**Calculated elastic constant C11 and transverse speed of sound for crystals that contain tin**

We calculated the elastic constant C11 and transverse speed of sound of 12 crystals that contain tin with CHGNet 0.3.0, using the chgnet package. The results are listed below.

| crystal | structure | C11 (GPa) | transverse speed of sound (km/s) |
|---|---|---|---|
| IrSn2 | fluorite | 128.11 | 0.7 |
| Tl2SnF6 | P-3m1 | 32.25 | 1.1 |
| Cs2SnF6 | P-3m1 | 31.31 | 1.3 |
| Fe3Sn | Cu3Au type | 132.15 | 1.9 |
| Si2Sn | P3m1 | 93.38 | 2.1 |
| SnSO | P2_13 | 151.42 | 2.5 |
| Ba2SnO4 | I4/mmm | 156.37 | 2.5 |
| BaSnSO2 | P4/mmm | 215.31 | 2.5 |
| Li2SnO2 | P-3m1 | 118.42 | 2.8 |
| SnO2 | rutile | 171.42 | 2.9 |
| Sr2NbSnO6 | P4/mmm | 277.25 | 3.2 |
| Sr3HfSn2O9 | P4/mmm | 285.89 | 3.3 |

The transverse speed of sound ranges from 0.7 km/s for IrSn2 to 3.3 km/s for Sr3HfSn2O9. The transverse speed of sound and the elastic constant C11 tend to rise together: a higher transverse speed of sound usually comes with a higher elastic constant C11. Cs2SnF6 and IrSn2 go against this tendency. Cs2SnF6 has the higher transverse speed of sound (1.3 km/s against 0.7 km/s), yet its elastic constant C11 is lower: 31.31 GPa against 128.11 GPa. Averaged over the 7 crystals that contain oxygen, the transverse speed of sound is 2.8 km/s. For the rest it is 1.4 km/s.